**Crystals that contain molybdenum: volume per atom and density**

The table covers 11 crystals that contain molybdenum. Its columns give the volume per atom and density, computed with PET-MAD-S 1.6 in UPET. The mean atomic mass is not a calculated result. It follows directly from the formula.

<table>
<tr><th>crystal</th><th>volume per atom (Å³)</th><th>density (g/cm³)</th><th>mean atomic mass (u)</th></tr>
<tr><td>MoSnO4F2 (Pmmm)</td><td>15.146</td><td>4.3</td><td>39.6</td></tr>
<tr><td>Ti2MoSi6 (C222)</td><td>13.569</td><td>4.9</td><td>40.0</td></tr>
<tr><td>HfAlGaMoO8 (Cm)</td><td>12.275</td><td>5.6</td><td>41.6</td></tr>
<tr><td>WMoO6 (Amm2)</td><td>14.125</td><td>5.5</td><td>47.0</td></tr>
<tr><td>Al5CuMo2 (P4/mmm)</td><td>14.490</td><td>5.6</td><td>48.8</td></tr>
<tr><td>CsLiMoS4 (F-43m)</td><td>40.330</td><td>2.1</td><td>52.0</td></tr>
<tr><td>Al6CuIrMo (I4mm)</td><td>17.077</td><td>5.5</td><td>57.1</td></tr>
<tr><td>VMo3P4 (Pmm2)</td><td>14.121</td><td>6.8</td><td>57.8</td></tr>
<tr><td>HfTiMo2C4 (C2/m)</td><td>10.784</td><td>9.0</td><td>58.3</td></tr>
<tr><td>CoNiCuMo (I-4m2)</td><td>11.776</td><td>9.8</td><td>69.3</td></tr>
<tr><td>HfTaMoC3 (Imm2)</td><td>11.168</td><td>12.2</td><td>81.9</td></tr>
</table>

Of all the crystals here, CsLiMoS4 has the largest volume per atom: 40.330 Å³. At the other end sits HfTiMo2C4, with 10.784 Å³. On the whole, a crystal with a higher density has a smaller volume per atom. This is a tendency, not a law. Al5CuMo2 and Ti2MoSi6 break the pattern. With 5.6 g/cm³ against 4.9 g/cm³, Al5CuMo2 has the higher density. Its volume per atom of 14.490 Å³ is larger than the 13.569 Å³ of Ti2MoSi6. Why is Al5CuMo2 denser than Ti2MoSi6, despite more room per atom? Its mean atomic mass is 48.8 u, against 40.0 u. The heavier atoms outweigh the extra volume. Density is simply mass per atom divided by volume per atom.